We consider here 10 crystals of two elements, whose volume per atom, density and formation energy were computed with LDA in the unnamed plane-wave code and are listed in the table that follows.

```
crystal    structure  volume per atom (Å³)  density (g/cm³)  formation energy (eV/atom)
ZnBi            Pbca                25.344            8.988                      0.1452
PtIr            R-3m                14.289           22.505                      0.0867
ZnAl7           R-3m                15.527            3.399                      0.0040
TiNi5          F-43m                10.951            8.627                     −0.2606
AlIr            R-3m                13.680           13.304                     −0.6155
La3Sn7          Cmmm                26.719            7.754                     −0.7124
CaGe            Cmcm                23.046            4.061                     −0.7624
AlN      zinc blende                10.234            3.325                     −1.6825
AlO      zinc blende                10.999            3.244                     −2.0019
Nb2O5           Pbam                16.637            3.790                     −2.8499
```

There is a general tendency for the density to be higher in those crystals whose formation energy is higher. Compare ZnAl7 with La3Sn7: the formation energy is higher for ZnAl7 (0.0040 eV/atom, against −0.7124 eV/atom), whereas the density is lower (3.399 g/cm³, against 7.754 g/cm³). Another case of this kind concerns AlN and Nb2O5. Although the formation energy of AlN is higher (−1.6825 eV/atom, as opposed to −2.8499 eV/atom for Nb2O5), its density is lower, namely 3.325 g/cm³ against 3.790 g/cm³. The formation energy ranges from −2.8499 eV/atom for Nb2O5 to 0.1452 eV/atom for ZnBi.